**Estimated Vickers hardness, transverse speed of sound and density across crystals of space group Cm that contain tin**

For 8 crystals of space group Cm that contain tin I calculated the estimated Vickers hardness, transverse speed of sound and density with PET-OMat-S, using UPET, and collected the results in the table below.

```
crystal,estimated Vickers hardness (GPa),transverse speed of sound (km/s),density (g/cm³)
Si11Sn,8.24,4.45,2.8
Si8GeSnC2,7.74,3.86,3.4
Ge3Sn,4.97,2.52,5.2
Si7GeSn4,5.18,2.91,4.0
Si3Ge3Sn2,5.44,2.85,4.4
Si9GeSn2,6.99,3.69,3.4
Si3Ge2Sn,6.46,3.25,4.1
Si5Ge3SnC3,10.39,3.99,4.3
```

Estimated Vickers hardness and transverse speed of sound broadly move in the same direction in this set: a higher estimated Vickers hardness tends to come with a higher transverse speed of sound. Compare Si3Ge3Sn2 with Si7GeSn4. Although Si3Ge3Sn2 has the higher estimated Vickers hardness, 5.44 GPa against 5.18 GPa, its transverse speed of sound of 2.85 km/s is lower than that of Si7GeSn4, 2.91 km/s.